# Band gaps for a set of crystals that contain barium

The table lists the band gaps of 7 crystals that contain barium, calculated with PBE0@PBE in GPAW. The structures had been relaxed beforehand with a different method, PBEsol. The mean atomic mass follows directly from the formula and is not a calculated value.

| crystal | mean atomic mass (u) | band gap (eV) |
|---|---|---|
| Ba2NaBrO6 (Fm-3m) | 47.4 | 3.423 |
| BaSrHfSnO6 (P4/nmm) | 61.8 | 4.953 |
| BaNaP (P-62m) | 63.8 | 2.200 |
| BaZrS3 (Pnma) | 64.9 | 2.666 |
| BaHf2SnO6 (Pmm2) | 70.9 | 4.953 |
| Ba2ZnN2 (I4/mmm) | 73.6 | 1.894 |
| BaSe (rock salt) | 108.2 | 3.426 |

No clear link between mean atomic mass and band gap appears in these data. Averaged over the 3 crystals that contain oxygen, the band gap is 4.443 eV, against 2.546 eV for the others.